### Table of outward shift of the neighbours and defect formation energy for sulfur vacancies in crystals that contain sulfur

Here are 20 sulfur vacancies in crystals that contain sulfur. The outward shift of the neighbours and defect formation energy in each row come from PBE+D3(BJ) calculations run in GPAW.

```json
[
  {"crystal": "TaSeS", "crystal structure": "P6_3mc", "defect": "S vacancy, cell of 23 atoms", "mean outward shift of neighbours (Å)": 0.21, "defect formation energy (eV)": 3.265},
  {"crystal": "TaNbSe3S", "crystal structure": "P3m1", "defect": "S vacancy, cell of 23 atoms", "mean outward shift of neighbours (Å)": 0.19, "defect formation energy (eV)": 3.098},
  {"crystal": "ZrTiSe2S2", "crystal structure": "P3m1", "defect": "S vacancy (next to 3 Ti), −3% biaxial strain in the (0001) plane, cell of 23 atoms", "mean outward shift of neighbours (Å)": 0.19, "defect formation energy (eV)": 3.257},
  {"crystal": "Nb2SeS3", "crystal structure": "P3m1", "defect": "S vacancy (site 1 of 3), cell of 23 atoms", "mean outward shift of neighbours (Å)": 0.15, "defect formation energy (eV)": 2.778},
  {"crystal": "HfSeS", "crystal structure": "P3m1", "defect": "S vacancy (site 2 of 3), cell of 35 atoms", "mean outward shift of neighbours (Å)": 0.06, "defect formation energy (eV)": 4.315},
  {"crystal": "HfS2", "crystal structure": "P6_3mc", "defect": "S vacancy (site 1 of 2), cell of 23 atoms", "mean outward shift of neighbours (Å)": 0.06, "defect formation energy (eV)": 1.756},
  {"crystal": "ZrTiS4", "crystal structure": "P-3m1", "defect": "S vacancy (next to 3 Zr), cell of 23 atoms", "mean outward shift of neighbours (Å)": 0.03, "defect formation energy (eV)": 3.597},
  {"crystal": "ZrTi2S6", "crystal structure": "P-3m1", "defect": "S vacancy (site 1 of 3), cell of 35 atoms", "mean outward shift of neighbours (Å)": 0.03, "defect formation energy (eV)": 3.435},
  {"crystal": "WMo3Se5S3", "crystal structure": "P3m1", "defect": "S vacancy (site 3 of 3), cell of 35 atoms", "mean outward shift of neighbours (Å)": 0.01, "defect formation energy (eV)": 3.465},
  {"crystal": "HfTiSn2S8", "crystal structure": "P3m1", "defect": "S vacancy (site 2 of 8), cell of 35 atoms", "mean outward shift of neighbours (Å)": 0.00, "defect formation energy (eV)": 1.793},
  {"crystal": "ReMo3S8", "crystal structure": "Pmm2", "defect": "S vacancy (site 3 of 4), cell of 23 atoms", "mean outward shift of neighbours (Å)": -0.02, "defect formation energy (eV)": 3.238},
  {"crystal": "NbWSeS3", "crystal structure": "P3m1", "defect": "S vacancy (site 3 of 3), +2% biaxial strain in the (0001) plane, cell of 23 atoms", "mean outward shift of neighbours (Å)": -0.02, "defect formation energy (eV)": 4.099},
  {"crystal": "MoSeS", "crystal structure": "P-6m2", "defect": "S vacancy, cell of 23 atoms", "mean outward shift of neighbours (Å)": -0.02, "defect formation energy (eV)": 3.540},
  {"crystal": "TaW2MoS8", "crystal structure": "P-6m2", "defect": "S vacancy (site 3 of 4), cell of 35 atoms", "mean outward shift of neighbours (Å)": -0.03, "defect formation energy (eV)": 3.596},
  {"crystal": "WMo3S8", "crystal structure": "Pmm2", "defect": "S vacancy (site 2 of 4), cell of 23 atoms", "mean outward shift of neighbours (Å)": -0.03, "defect formation energy (eV)": 3.382},
  {"crystal": "W2TeS3", "crystal structure": "P3m1", "defect": "S vacancy (site 3 of 3), cell of 23 atoms", "mean outward shift of neighbours (Å)": -0.03, "defect formation energy (eV)": 3.837},
  {"crystal": "W3MoS8", "crystal structure": "Pmm2", "defect": "S vacancy (site 1 of 4), cell of 23 atoms", "mean outward shift of neighbours (Å)": -0.04, "defect formation energy (eV)": 3.492},
  {"crystal": "Ta2WMoS8", "crystal structure": "Pmm2", "defect": "S vacancy (next to 1 Mo and 2 Ta), cell of 23 atoms", "mean outward shift of neighbours (Å)": -0.07, "defect formation energy (eV)": 3.252},
  {"crystal": "Ga4Te2SeS", "crystal structure": "P3m1", "defect": "S vacancy, cell of 31 atoms", "mean outward shift of neighbours (Å)": -0.09, "defect formation energy (eV)": 3.394},
  {"crystal": "GaIn3Se2S2", "crystal structure": "P3m1", "defect": "S vacancy (site 1 of 2), cell of 31 atoms", "mean outward shift of neighbours (Å)": -0.23, "defect formation energy (eV)": 2.535}
]
```

Sorting by defect formation energy does not bring the outward shift of the neighbours into any clear order. These are neutral defects. Atoms removed or added are exchanged with the pure elements.